Here you will find 12 films with (110) faces, each with its electron affinity, ionisation energy and band gap. None of these values are measured. They come from HSE06@PBE calculations run in GPAW 26.7.0. The atomic positions and cell shapes were taken from a prior relaxation with r2SCAN.

| crystal | crystal structure | film | electron affinity (eV) | ionisation energy (eV) | band gap (eV) |
|---|---|---|---|---|---|
| GaAs(110) | zinc blende | 12.1 Å | 3.74 | 5.3 | 1.529 |
| Ba2YNbO6(110) | Fm-3m | 5.9 Å | 2.47 | 6.2 | 3.683 |
| NaNO2(110) | Imm2 | 9.1 Å | 2.52 | 7.0 | 4.473 |
| SrF2(110) | fluorite | 16.3 Å | 0.79 | 8.2 | 7.452 |
| MgSe(110) | zinc blende | 16.8 Å | 3.19 | 6.8 | 3.659 |
| Cd3TeSe2(110) | Cmc2_1 | 8.7 Å | 3.93 | 6.1 | 2.203 |
| CsYHgSe3(110) | Cmcm | 8.1 Å | 2.70 | 5.8 | 3.076 |
| SiO2(110) | rutile | 14.8 Å | 3.26 | 9.3 | 5.996 |
| ZrSeS(110) | Imma | 8.0 Å | 4.62 | 6.1 | 1.500 |
| MgPb2Te2Se(110) | I4mm | 12.6 Å | 3.69 | 4.7 | 0.994 |
| GaP(110) | zinc blende | 17.5 Å | 3.98 | 5.7 | 1.748 |
| Li2S(110) | antifluorite | 16.1 Å | 1.65 | 6.1 | 4.474 |

ZrSeS(110) has the largest electron affinity in the table, at 4.62 eV. The smallest electron affinity belongs to SrF2(110), at 0.79 eV. Across the table, a larger electron affinity tends to go with a smaller band gap. SiO2(110) and Ba2YNbO6(110) are an example where the tendency fails: the electron affinity of SiO2(110) is larger (3.26 eV against 2.47 eV), and still its band gap, 5.996 eV, is larger than the 3.683 eV found for Ba2YNbO6(110).